The table below lists minimum direct gap, longitudinal speed of sound, lattice parameter a and elastic constant C12 for 10 crystals of space group P3m1 that contain selenium. These are calculated values, obtained with r2SCAN using VASP 6.6.1.

```
crystal     minimum direct gap (eV)  longitudinal speed of sound (km/s)  a (Å)  C12 (GPa)
Cd2HgSeS2                      0.39                               3.637   4.23         46
Ge3TeSeS                       0.78                               3.501   3.96         30
Pb3TeSeS                       0.84                               3.330   4.40         27
Mg3HgSeS3                      1.26                               4.598   4.09         47
Sn3TeSeS                       0.30                               3.159   4.28         24
Cd4SeS3                        1.26                               4.027   4.21         50
Mg2HgSeS2                      1.10                               4.254   4.12         43
Be3HgSeS3                      0.58                               5.321   3.61         48
Mg2CdTe2Se                     1.68                               3.767   4.47         31
Cd2HgSe3                       0.28                               3.356   4.36         41
```

The longitudinal speed of sound and the elastic constant C12 broadly move together here. A higher longitudinal speed of sound usually means a higher elastic constant C12, though not in every case. Mg3HgSeS3 and Cd4SeS3 are a case where the trend breaks. Although Mg3HgSeS3 has the higher longitudinal speed of sound, at 4.598 km/s versus 4.027 km/s, its elastic constant C12 is lower, at 47 GPa versus 50 GPa. Pb3TeSeS and Cd2HgSe3 almost match in longitudinal speed of sound (3.330 km/s, 3.356 km/s), and still the elastic constant C12 separates them clearly (27 GPa, 41 GPa). Replacing one element by the next one down its group gives Ge3TeSeS 3.501 km/s, Sn3TeSeS 3.159 km/s, Pb3TeSeS 3.330 km/s, and the longitudinal speed of sound shows no steady trend.